### A table of effective electron mass, effective hole mass and band gap for crystals of three elements

In this example, the unnamed code and r2SCAN+D4 were used to calculate the effective electron mass, effective hole mass and band gap for 8 crystals of three elements, and the results are collected in the table below. Before these calculations, the crystal structures had been relaxed with r2SCAN. Unlike the other columns, the mean atomic mass comes from the formula alone, not from the calculations.

| crystal | structure | electron mass (mₑ) | hole mass (mₑ) | mean atomic mass (u) | band gap (eV) |
|---|---|---|---|---|---|
| BiBrO | Pnma | 0.59 | 1.1 | 101.6 | 3.1 |
| Cd2SeS | R3m | 0.12 | 0.3 | 84.0 | 1.2 |
| BeCd2Se3 | Cc | 0.15 | 0.4 | 78.5 | 1.8 |
| Ga5As4P | Cm | 0.07 | 0.1 | 67.9 | 1.2 |
| GaInS3 | C2/m | 0.12 | 0.3 | 56.1 | 0.7 |
| SrTe2O6 | Cmcm | 1.16 | 2.2 | 48.8 | 2.6 |
| MgZnO2 | P3m1 | 0.32 | 1.3 | 30.4 | 3.0 |
| Mg5Zn2O7 | C2/m | 0.34 | 2.1 | 26.0 | 3.7 |

Among these crystals, Mg5Zn2O7 has the largest band gap (3.7 eV). The smallest value, 0.7 eV, is found for GaInS3. Next, compare effective electron mass and band gap. In this table, a larger effective electron mass usually goes along with a larger band gap.

Looking closely, SrTe2O6 and Mg5Zn2O7 do not fit the pattern. The effective electron mass is 1.16 mₑ for SrTe2O6 and 0.34 mₑ for Mg5Zn2O7, while the band gap is 2.6 eV for SrTe2O6 and 3.7 eV for Mg5Zn2O7, so the band gap of SrTe2O6 is smaller. The 4 crystals that contain oxygen have a mean band gap of 3.1 eV. For the others, the mean is 1.2 eV.